# Calculated lattice parameter a and density for crystals of the Cu3Au type that contain tungsten

The lattice parameter a and density given here for 17 crystals of the Cu3Au type that contain tungsten are results of PBE calculations carried out with VASP. Mean atomic masses are taken from the chemical formula and are not results of the calculations.

| crystal | a (Å) | mean atomic mass (u) | density (g/cm³) |
|---|---|---|---|
| Rb3W | 5.7187 | 110.1 | 3.91 |
| Y3W | 4.6859 | 112.6 | 7.25 |
| W3N | 3.8712 | 141.4 | 16.19 |
| WTe3 | 4.5743 | 141.7 | 9.83 |
| WS3 | 3.9236 | 70.0 | 7.70 |
| W3Ge | 3.9799 | 156.0 | 16.44 |
| W3Sn | 4.0913 | 167.6 | 16.25 |
| InW3 | 4.0851 | 166.6 | 16.23 |
| W3B | 3.8281 | 140.6 | 16.65 |
| WSn3 | 4.4688 | 135.0 | 10.05 |
| Cs3W | 5.7274 | 145.6 | 5.15 |
| CuW3 | 3.9269 | 153.8 | 16.86 |
| AlW3 | 3.9871 | 144.6 | 15.15 |
| Al3W | 3.9409 | 66.2 | 7.18 |
| ZnW3 | 3.9642 | 154.2 | 16.45 |
| K3W | 5.4523 | 75.3 | 3.08 |
| Nb3W | 4.1657 | 115.6 | 10.63 |

A lattice parameter a of 5.7274 Å is calculated for Cs3W, the largest value in the table. The smallest, 3.8281 Å, belongs to W3B. A tendency is seen for the density to be lower in crystals whose lattice parameter a is larger. An exception is W3Sn: its lattice parameter a is larger than that of WS3 (4.0913 Å against 3.9236 Å), yet its density is higher (16.25 g/cm³ against 7.70 g/cm³). Compared with measurement, volumes are usually slightly overestimated by PBE, and densities slightly underestimated.